# Minimum direct gaps: values for crystals that contain tin

The following entries cover 8 crystals that contain tin. Their minimum direct gaps are calculated values, obtained with LDA in GPAW. The geometries were taken from an earlier relaxation with r2SCAN+D3(BJ). The mean atomic mass is not a calculated result but follows directly from the formula.

```
crystal     structure  mean atomic mass (u)  minimum direct gap (eV)
Sn2Se3S          P2/m                  84.4                      0.7
ZnCdSn2O4        Imm2                  59.9                      1.0
SnS2            Fd-3m                  60.9                      1.1
Hf2Sn2SeS7       P3m1                  74.8                      1.1
ZnSn7O8          Pmm2                  64.0                      1.4
MgSn3O4          Pmm2                  55.6                      1.9
MgSn3O4          I4mm                  55.6                      1.9
SnH4N2F2         C2/m                  21.0                      3.2
```

The minimum direct gap is largest for SnH4N2F2 and smallest for Sn2Se3S, the two values being 3.2 eV and 0.7 eV. A higher mean atomic mass generally goes with a smaller minimum direct gap in this table, with some exceptions. Compared with ZnCdSn2O4, ZnSn7O8 has the higher mean atomic mass (64.0 u against 59.9 u) and yet the larger minimum direct gap (1.4 eV against 1.0 eV). Averaged over the 3 crystals that contain sulfur, the minimum direct gap is 1.0 eV. The remaining crystals average 1.9 eV.